## The change in volume per atom and distance to the site's neighbours of point defects in crystals that contain ruthenium

For 6 point defects in crystals that contain ruthenium, the change in volume per atom and distance to the site's neighbours were calculated with GFN1-xTB using tblite 0.8.0, and the results are collected in the following table.

| crystal | crystal structure | defect | change in volume (%) | mean distance to neighbours (Å) |
|---|---|---|---|---|
| TiRu3O8 | Cmmm | Cl-doped, cell of 24 atoms | 6.6 | 2.35 |
| RuO2 | rutile | 12.5% F | 2.5 | 2.14 |
| Ru2O3 | C2/c | 4.17% F | 1.5 | 2.29 |
| Ru | hcp | 2.78% Ag | 0.8 | 2.77 |
| RhRu9 | P-6m2 | 2.78% Pd | 0.4 | 2.74 |
| IrRu3O8 | Pmmm | 6.25% N | 0.1 | 1.91 |

Sorting the crystals by change in volume per atom reveals no consistent pattern in their distance to the site's neighbours.